# Values of Debye temperature and maximum zone-centre phonon frequency without LO shift in a set of crystals of space group C2/m that contain silicon

All entries in the table come from MACE-MPA-0 calculations in MACE and give the Debye temperature and maximum zone-centre phonon frequency without LO shift of 12 crystals of space group C2/m that contain silicon.

\begin{tabular}{lrr}
\hline
crystal & elastic Debye temperature (K) & max. phonon at Γ, no LO shift (cm⁻¹) \\
\hline
LiGaSiO4 & 634.4 & 935.87 \\
HfTi2SiO8 & 687.3 & 801.30 \\
ZrHfCo4Si4 & 507.9 & 470.24 \\
CoNiRu2Si8 & 416.2 & 443.56 \\
Co3Pt2Si10 & 368.6 & 373.53 \\
Co3Pd2Si10 & 429.0 & 361.80 \\
Co3Ni2Si10 & 530.3 & 359.62 \\
Ba2SrSi6 & 314.4 & 355.86 \\
Co2NiPdSi8 & 410.9 & 352.43 \\
Pt2W3Si4 & 335.3 & 343.89 \\
CoNi4Si10 & 486.6 & 342.56 \\
Pd2W3Si4 & 299.1 & 318.64 \\
\hline
\end{tabular}

- Of all entries, LiGaSiO4 has the highest maximum zone-centre phonon frequency without LO shift, at 935.87 cm⁻¹, and Pd2W3Si4 the lowest maximum zone-centre phonon frequency without LO shift, at 318.64 cm⁻¹.
- Crystals with a higher Debye temperature tend to have a higher maximum zone-centre phonon frequency without LO shift as well.
- Exceptions exist. One is CoNi4Si10, whose Debye temperature of 486.6 K is higher than the 368.6 K of Co3Pt2Si10, while its maximum zone-centre phonon frequency without LO shift of 342.56 cm⁻¹ is lower than the 373.53 cm⁻¹ of Co3Pt2Si10.
- The same kind of exception is seen for Co3Ni2Si10 relative to CoNiRu2Si8. The Debye temperature of Co3Ni2Si10 is higher at 530.3 K versus 416.2 K, yet its maximum zone-centre phonon frequency without LO shift of 359.62 cm⁻¹ is lower than the 443.56 cm⁻¹ found for CoNiRu2Si8.
- The maximum zone-centre phonon frequency without LO shift increases steadily down the group: Co3Ni2Si10 359.62 cm⁻¹, Co3Pd2Si10 361.80 cm⁻¹, Co3Pt2Si10 373.53 cm⁻¹.

These results do not establish that every crystal listed can be made. Some exist only as computed structures.